For 12 point defects in crystals that contain zinc, the maximum gap near the Fermi level, maximum shift of a host atom and defect formation energy come from calculations with PBEsol in the unnamed plane-wave code. The table collects them.

```
crystal      crystal structure                                                                                       defect  max. gap near the Fermi level (eV)  max. shift of a host atom (Å)  defect formation energy (eV)
MgZn3F8                   Immm                                                    F vacancy (site 2 of 3), cell of 35 atoms                                3.09                           0.05                          5.35
ScZnAlO4                   R3m  O vacancy (next to 3 Sc and 1 Zn), −3% biaxial strain in the (0001) plane, cell of 27 atoms                                2.06                           0.40                          5.54
MgZnO2                    P3m1                                          O vacancy (next to 1 Mg and 3 Zn), cell of 35 atoms                                2.03                           0.22                          4.31
ZnCO3                     R-3c                                                             C interstitial, cell of 41 atoms                                1.90                           0.73                          4.80
Zn2SeS                    P3m1                                                    S vacancy (site 2 of 2), cell of 31 atoms                                1.49                           0.70                          3.79
Mg2ZnCdO4               P4/mmm                                          O vacancy (next to 2 Cd and 4 Mg), cell of 31 atoms                                1.22                           0.64                          4.05
Zn4SeS3                   P3m1                                                    S vacancy (site 3 of 3), cell of 31 atoms                                1.10                           0.72                          3.80
ZnCd5Se3S3                P3m1                                                    S vacancy (site 1 of 3), cell of 47 atoms                                0.92                           0.78                          2.70
Zn3CdSe2S2                  Cm                 Se interstitial, +2.4% biaxial strain in the (11-20) plane, cell of 33 atoms                                0.90                           1.71                          1.69
Zn3Hg2S5                   R3m                                                   Hg vacancy (site 1 of 2), cell of 29 atoms                                0.69                           0.38                          1.95
MgZnCdO3                    Cm                                                            Zn interstitial, cell of 37 atoms                                0.62                           0.34                          2.42
Zn3Cd2Te2S3                R3m                                                    S vacancy (site 2 of 3), cell of 29 atoms                                0.45                           0.47                          3.06
```

The maximum gap near the Fermi level is largest for the F vacancy in MgZn3F8 (3.09 eV) and smallest for the S vacancy in Zn3Cd2Te2S3 (0.45 eV). The maximum gap near the Fermi level and the defect formation energy tend to rise together. A larger maximum gap near the Fermi level usually comes with a higher defect formation energy. The Se interstitial in Zn3CdSe2S2 and the S vacancy in Zn3Cd2Te2S3 break the tendency. With 0.90 eV, the Se interstitial in Zn3CdSe2S2 has a larger maximum gap near the Fermi level than the S vacancy in Zn3Cd2Te2S3, which has 0.45 eV. Yet the defect formation energy of the Se interstitial in Zn3CdSe2S2, 1.69 eV, is lower than that of the S vacancy in Zn3Cd2Te2S3, 3.06 eV.

Each defect is neutral. Its energy is given for atoms exchanged with the pure elements.